Computed mean nearest-neighbour distance and band gap across crystals that contain lead

The table below lists the mean nearest-neighbour distance and band gap of 13 crystals that contain lead, all calculated with PBE in SIESTA 5.4.2.

```
crystal                    mean nearest-neighbour distance (Å)  band gap (eV)
Na8InHg3Pb4 (P-6m2)                                       3.14            0.0
GaPb (CsCl type)                                          3.26            0.0
SrPb (Cmcm)                                               3.33            0.0
PbTe (CsCl type)                                          3.49            0.0
SiPb (I-4m2)                                              2.93            0.0
Cd7Pb (P4/mmm)                                            3.14            0.0
Pb4Se3S (R-3m)                                            3.09            0.6
Ca2PbO4 (Pbam)                                            2.27            1.3
PbTiO3 (cubic perovskite)                                 2.15            1.6
CsPbBr3 (Amm2)                                            3.17            1.9
Zr2SnPbO6 (P4/mmm)                                        2.26            2.0
PbTiO3 (Amm2)                                             2.01            2.2
BaTi2PbO6 (R3m)                                           2.04            2.5
```

Averaged over the 5 crystals that contain oxygen, the band gap is 1.9 eV. For the remaining crystals the mean is 0.3 eV. In most cases, a crystal with a larger band gap has a smaller mean nearest-neighbour distance. Against this trend, CsPbBr3 has a larger band gap than SiPb (1.9 eV and 0.0 eV), but a mean nearest-neighbour distance that is larger, 3.17 Å as opposed to 2.93 Å. Some of these crystals exist only on paper, and calculations like these do not show which of them can be made.